# Elastic constant C11, bulk modulus, formation energy and minimum direct gap of crystals of space group P3m1

Table 1 lists the elastic constant C11, bulk modulus, formation energy and minimum direct gap of 12 crystals of space group P3m1, calculated at the r2SCAN level with the unnamed code.

```
crystal,C11 (GPa),bulk modulus (GPa),formation energy (eV/atom),minimum direct gap (eV)
Ga5InAs6,129.7,68.66,-0.42,0.474
AlAgS2,136.0,84.78,-0.86,2.396
AlGaInP3,147.8,80.56,-0.52,1.533
Al3AsP2,160.6,85.36,-0.70,2.926
Si3Ge,189.7,90.82,0.02,1.007
GaInN2,259.9,160.12,-0.29,0.669
MgGeN2,270.4,144.23,-0.50,0.645
MgTiN2,299.0,192.14,-1.41,2.100
MgZrN2,340.8,176.54,-1.52,3.401
ScAl3Ga2N6,346.0,191.39,-1.30,3.505
MgHfN2,357.4,183.22,-1.57,3.692
ZrZnN2,364.3,193.21,-1.12,3.103
```

ZrZnN2 shows the highest elastic constant C11 in the set, 364.3 GPa, and Ga5InAs6 the lowest, 129.7 GPa. Across the table, elastic constant C11 and bulk modulus broadly rise together. For MgHfN2 and MgTiN2, the trend does not hold: the elastic constant C11 is 357.4 GPa for MgHfN2 and 299.0 GPa for MgTiN2, whereas the bulk modulus is 183.22 GPa and 192.14 GPa, respectively, so the bulk modulus of MgHfN2 is lower. The elastic constant C11 grows steadily down the group: MgTiN2 299.0 GPa, MgZrN2 340.8 GPa, MgHfN2 357.4 GPa.